## Computed band gap and mean nearest-neighbour distance for films with (010) faces that contain oxygen

This memo reports the band gap and mean nearest-neighbour distance of 9 films with (010) faces that contain oxygen. All values were calculated with r2SCAN+rVV10 using the unnamed plane-wave code.

| crystal | crystal structure | film | band gap (eV) | mean nearest-neighbour distance (Å) |
|---|---|---|---|---|
| PbO2(010) | Pbcn | 11.9 Å | 0.499 | 2.1126 |
| HfO2(010) | Pnma | 9.9 Å | 4.258 | 2.0736 |
| LaTaO4(010) | P2/c | 17.0 Å | 4.378 | 1.9861 |
| MgZnO2(010) | Pmc2_1 | 22.4 Å | 2.089 | 1.9427 |
| LiGaCo2O4(010) | C2/m | 5.7 Å | 0.000 | 1.8845 |
| MgVO3(010) | Cmcm | 5.1 Å | 1.736 | 1.8137 |
| NbAlO4(010) | Pbcn | 5.6 Å | 4.345 | 1.7932 |
| TaVO5(010) | P2_1/m | 3.7 Å | 2.242 | 1.7511 |
| NbVO5(010) | Cm | 5.5 Å | 2.074 | 1.7345 |

No clear relation between mean nearest-neighbour distance and band gap is apparent in this table. Of the crystals in the table, PbO2(010) has the largest mean nearest-neighbour distance, at 2.1126 Å, and NbVO5(010) has the smallest, at 1.7345 Å.